This table contains Fermi velocity and density of states near the Fermi level of 11 crystals that contain aluminium. The values come from PBEsol calculations run in FLEUR MaX-R8.1. Prior to these calculations, all structures had been relaxed with r2SCAN. The column for mean atomic mass is computed from the formula alone.

```json
[
  {"crystal": "TiAl", "structure": "P4/nmm", "mean Fermi velocity (×10⁵ m/s)": 2.48, "DOS within 0.2 eV of the Fermi level (states/eV per atom)": 0.96, "mean atomic mass (u)": 37.42},
  {"crystal": "La3Al", "structure": "Cu3Au type", "mean Fermi velocity (×10⁵ m/s)": 3.10, "DOS within 0.2 eV of the Fermi level (states/eV per atom)": 1.39, "mean atomic mass (u)": 110.93},
  {"crystal": "Ti2AlN", "structure": "R3m", "mean Fermi velocity (×10⁵ m/s)": 3.46, "DOS within 0.2 eV of the Fermi level (states/eV per atom)": 0.47, "mean atomic mass (u)": 34.18},
  {"crystal": "VAl", "structure": "Cmmm", "mean Fermi velocity (×10⁵ m/s)": 3.73, "DOS within 0.2 eV of the Fermi level (states/eV per atom)": 0.63, "mean atomic mass (u)": 38.96},
  {"crystal": "BaAlSi", "structure": "P-6m2", "mean Fermi velocity (×10⁵ m/s)": 4.35, "DOS within 0.2 eV of the Fermi level (states/eV per atom)": 0.56, "mean atomic mass (u)": 64.13},
  {"crystal": "AlRu", "structure": "CsCl type", "mean Fermi velocity (×10⁵ m/s)": 5.63, "DOS within 0.2 eV of the Fermi level (states/eV per atom)": 0.79, "mean atomic mass (u)": 64.03},
  {"crystal": "AlSnTe2", "structure": "P4/mmm", "mean Fermi velocity (×10⁵ m/s)": 5.93, "DOS within 0.2 eV of the Fermi level (states/eV per atom)": 0.42, "mean atomic mass (u)": 100.22},
  {"crystal": "AlGaNi2", "structure": "Heusler", "mean Fermi velocity (×10⁵ m/s)": 7.15, "DOS within 0.2 eV of the Fermi level (states/eV per atom)": 0.42, "mean atomic mass (u)": 53.52},
  {"crystal": "Al2Rh", "structure": "P4/mmm", "mean Fermi velocity (×10⁵ m/s)": 7.30, "DOS within 0.2 eV of the Fermi level (states/eV per atom)": 0.42, "mean atomic mass (u)": 52.29},
  {"crystal": "AlPt", "structure": "CsCl type", "mean Fermi velocity (×10⁵ m/s)": 9.36, "DOS within 0.2 eV of the Fermi level (states/eV per atom)": 0.34, "mean atomic mass (u)": 111.03},
  {"crystal": "MgAl2Ga", "structure": "I-4m2", "mean Fermi velocity (×10⁵ m/s)": 12.39, "DOS within 0.2 eV of the Fermi level (states/eV per atom)": 0.36, "mean atomic mass (u)": 37.00}
]
```

The highest Fermi velocity in the table belongs to MgAl2Ga (12.39 ×10⁵ m/s), the lowest to TiAl (2.48 ×10⁵ m/s). Crystals with a higher Fermi velocity tend to have a lower density of states near the Fermi level. The tendency does not hold for AlRu compared with Ti2AlN. With Fermi velocity values of 5.63 ×10⁵ m/s and 3.46 ×10⁵ m/s, their densities of states near the Fermi level are 0.79 states/eV per atom and 0.47 states/eV per atom, so the density of states near the Fermi level of AlRu is higher.